# Comparing films that contain bismuth by ionisation energy, electron affinity and surface energy

In this example, CP2K and PBE were used to calculate the ionisation energy, electron affinity and surface energy for 11 films that contain bismuth, and the results are collected in the table below.

| crystal | crystal structure | film | ionisation energy (eV) | electron affinity (eV) | surface energy (J/m²) |
|---|---|---|---|---|---|
| Li2NbBiO6(11-20) | R-3 | 10.5 Å | 7.3 | 6.444 | 0.92 |
| Li3Bi(10-10) | P6_3/mmc | 8.3 Å | 3.7 | 3.623 | 0.89 |
| SrBiBrO2(100) | Cmcm | 11.7 Å | 5.9 | 4.483 | 0.81 |
| YBiO3(11-20) | P3m1 | 5.6 Å | 4.3 | 1.984 | 0.69 |
| KBiO3(11-20) | R-3c | 6.0 Å | 5.7 | 5.583 | 0.51 |
| BiAsO4(001) | I4_1/a | 11.9 Å | 7.4 | 5.151 | 0.45 |
| Bi2SeO2(101) | I4/mmm | 11.2 Å | 4.7 | 3.491 | 0.41 |
| Al4Bi2SbP(11-20) | P3m1 | 10.8 Å | 4.6 | 3.770 | 0.31 |
| ZnBi(001) | Pbca | 4.2 Å | 4.1 | 3.395 | 0.22 |
| TlBiS2(11-20) | R-3m | 4.2 Å | 5.0 | 3.038 | 0.19 |
| BiSeCl(001) | Pnma | 11.7 Å | 6.1 | 4.474 | 0.08 |

As a general pattern, the ionisation energy tends to be higher where the electron affinity is larger. Some crystals may not follow it. Exceptions do occur, such as Li3Bi(10-10) compared with TlBiS2(11-20). With 3.623 eV against 3.038 eV, Li3Bi(10-10) has the larger electron affinity, but its ionisation energy (3.7 eV) is lower than that of TlBiS2(11-20) (5.0 eV). A quick scan shows that the electron affinity ranges from 1.984 eV for YBiO3(11-20) up to 6.444 eV for Li2NbBiO6(11-20).